In this exercise we look at 9 crystals of three elements. Their shear modulus and Debye temperature were calculated with SevenNet-l3i5, using SevenNet 0.13.0, and are listed in the table.

| crystal | structure | shear modulus (GPa) | elastic Debye temperature (K) |
|---|---|---|---|
| Hf3CN2 | Immm | 134.2 | 460 |
| Sc3TiO6 | P-62m | 34.9 | 453 |
| FeCoPd2 | Pmmm | 88.2 | 412 |
| Co3Ni3Pt2 | P4mm | 92.5 | 392 |
| TaVCo6 | P-6m2 | 68.4 | 378 |
| Fe2Co3Pt3 | P4mm | 76.9 | 333 |
| LaAlSe3 | cubic perovskite | 38.3 | 302 |
| YTaS4 | C2/c | 27.8 | 281 |
| KBiF4 | R-3m | 20.6 | 257 |

A higher Debye temperature mostly goes with a higher shear modulus in this table. Sc3TiO6 goes against this tendency. Its Debye temperature is higher than that of Fe2Co3Pt3 (453 K against 333 K), yet its shear modulus, 34.9 GPa, is lower than the 76.9 GPa of Fe2Co3Pt3.

The shear modulus ranges from 20.6 GPa for KBiF4 to 134.2 GPa for Hf3CN2. The Debye temperature of Hf3CN2 (460 K) is close to that of Sc3TiO6 (453 K). Their shear modulus, however, differs clearly: 134.2 GPa for Hf3CN2, 34.9 GPa for Sc3TiO6.